Table of maximum atomic spin moment and gap between filled and empty levels for point defects in crystals that contain germanium

The table lists the maximum atomic spin moment and gap between filled and empty levels of 10 point defects in crystals that contain germanium. All values were calculated with PBE0@PBE in GPAW. Before these calculations, the structures were relaxed with a different method, PBE.

\begin{tabular}{lrrrr}
\hline
crystal & crystal structure & defect & max. spin moment of an atom (μB) & gap between filled and empty levels (eV) \\
\hline
Si5GeN8 & I-4 & Bi-doped, cell of 56 atoms & 0.12 & 1.8 \\
Si3Ge3N8 & Pm & 12.5\% C & 0.22 & 2.1 \\
Zr3Ge3N8 & R3 & Ge vacancy, cell of 27 atoms & 0.24 & 1.3 \\
Si3GeSn2N8 & Pm & 6.25\% C & 0.25 & 2.8 \\
MgGeO3 & C2/c & 25\% Li & 0.26 & 2.2 \\
Ge3N4 & I-43d & Ge vacancy, cell of 27 atoms & 0.26 & 1.9 \\
Si3GeO8 & P2/m & 6.25\% N & 0.29 & 3.3 \\
Li2GeTeO6 & R3 & Te vacancy, cell of 39 atoms & 0.45 & 2.7 \\
HfGeO4 & Cmmm & Ge vacancy, cell of 23 atoms & 0.60 & 1.9 \\
GeO2 & P3\_121 & Ge vacancy, cell of 26 atoms & 0.61 & 1.5 \\
\hline
\end{tabular}

We find no clear link between the gap between filled and empty levels and the maximum atomic spin moment here. The Ge vacancy in GeO2 has the largest maximum atomic spin moment in the table, 0.61 μB. Bi-doped Si5GeN8 has the smallest, 0.12 μB. We can split the table in two. The 5 crystals that contain oxygen average 0.44 μB in maximum atomic spin moment. The others average 0.22 μB.